Calculated formation energy and mean nearest-neighbour distance for crystals that contain boron

Values of formation energy and mean nearest-neighbour distance were calculated for 11 crystals that contain boron using revTPSS in VASP 6.6.1 and are tabulated here.

| crystal | structure | formation energy (eV/atom) | mean nearest-neighbour distance (Å) |
|---|---|---|---|
| BAs | rock salt | 0.80 | 2.2837 |
| InB3P4 | P-43m | 0.11 | 2.0976 |
| BAs | wurtzite | 0.00 | 2.0665 |
| BAs | zinc blende | −0.01 | 2.0722 |
| Al3GaB2As6 | P31m | −0.14 | 2.2396 |
| FeB4 | Pnnm | −0.20 | 1.7617 |
| CrB4 | Pnnm | −0.33 | 1.7897 |
| AlB2PN2 | I-4m2 | −0.58 | 1.7751 |
| MoB | I4_1/amd | −0.59 | 2.0887 |
| YScB2S6 | R-3 | −1.16 | 1.9910 |
| BSbO4 | P6_422 | −1.45 | 1.5445 |

In general, a larger mean nearest-neighbour distance goes with a higher formation energy in this table. One exception is MoB compared with FeB4. Its mean nearest-neighbour distance of 2.0887 Å exceeds the 1.7617 Å of FeB4, while its formation energy of −0.59 eV/atom is lower than the −0.20 eV/atom of FeB4.

Averaged over the 4 crystals that contain arsenic, the formation energy is 0.16 eV/atom. For the rest of the table the mean is −0.60 eV/atom. The largest and smallest values of formation energy are found for BAs (rock salt) (0.80 eV/atom) and BSbO4 (−1.45 eV/atom) respectively.